The following table gathers 13 crystals of space group R3m that contain lead, together with their volume per atom, elastic constant C44 and Debye temperature as calculated at the PET-MAD-S 1.6 level in UPET.

| crystal | volume per atom (Å³) | C44 (GPa) | elastic Debye temperature (K) |
|---|---|---|---|
| CdPb3Te2Se2 | 30.516 | 22.3 | 155.60 |
| Si3Ge4Pb | 23.757 | 32.3 | 307.11 |
| Ge4Sn2Pb3C | 28.190 | 20.9 | 200.33 |
| Si3Ge4Pb2C | 22.783 | 25.6 | 213.39 |
| Si6SnPb | 23.972 | 33.1 | 340.67 |
| Mg2SnPb2S5 | 22.633 | 43.3 | 293.14 |
| GeSn6Pb9 | 38.017 | 12.2 | 138.86 |
| MgPb3Te2Se2 | 30.028 | 29.4 | 179.56 |
| Ge5Pb3 | 28.851 | 10.3 | 144.62 |
| Ge4Pb7C3 | 26.256 | 22.0 | 192.71 |
| GeSn2Pb | 33.962 | 15.2 | 174.07 |
| Au4PbP10 | 20.568 | 39.2 | 285.61 |
| SiPb3 | 35.717 | 13.2 | 135.63 |

The elastic constant C44 is highest for Mg2SnPb2S5, at 43.3 GPa, and lowest for Ge5Pb3, at 10.3 GPa. As a rule, though not without exceptions, the crystals whose Debye temperature is higher are also those whose elastic constant C44 is higher. Contrary to this tendency, Si3Ge4Pb has a higher Debye temperature than Au4PbP10 (307.11 K against 285.61 K), while its elastic constant C44 is lower (32.3 GPa against 39.2 GPa).